Crystals that contain calcium compared by formation energy and Young's modulus

For 11 crystals that contain calcium, the formation energy and Young's modulus below were computed with PBEsol using VASP.

```
crystal            formation energy (eV/atom)  Young's modulus (GPa)
SrCa (CsCl type)                       0.0228                     16
Ca6Si2SO (C2/m)                       -1.2507                     60
CaMg2C3N6 (C2/m)                      -0.7719                     73
CaHfN2 (P4/nmm)                       -1.5493                     78
Ca3Al2Si2 (Immm)                      -0.4413                     90
BaCaLi2H6 (Fm-3m)                     -0.5401                    109
Ca2MgSbN (P4/mmm)                     -1.0205                    131
CaCd3O4 (Pm-3m)                       -1.5915                    154
CaMg2AsN (P4/mmm)                     -0.9125                    154
Ca2NiWO6 (Fm-3m)                      -2.3126                    194
SrCaTi2O6 (Fm-3m)                     -3.2480                    286
```

The highest Young's modulus belongs to SrCaTi2O6 (286 GPa), the lowest to SrCa (16 GPa). The Young's modulus mostly falls as the formation energy rises: a higher formation energy tends to come with a lower Young's modulus. The trend fails for BaCaLi2H6 against Ca6Si2SO. With the higher formation energy (-0.5401 eV/atom against -1.2507 eV/atom), BaCaLi2H6 has the higher Young's modulus (109 GPa against 60 GPa). The same holds for CaMg2AsN relative to CaHfN2: with -0.9125 eV/atom against -1.5493 eV/atom, CaMg2AsN has the higher formation energy, and its Young's modulus is nevertheless higher, at 154 GPa against 78 GPa.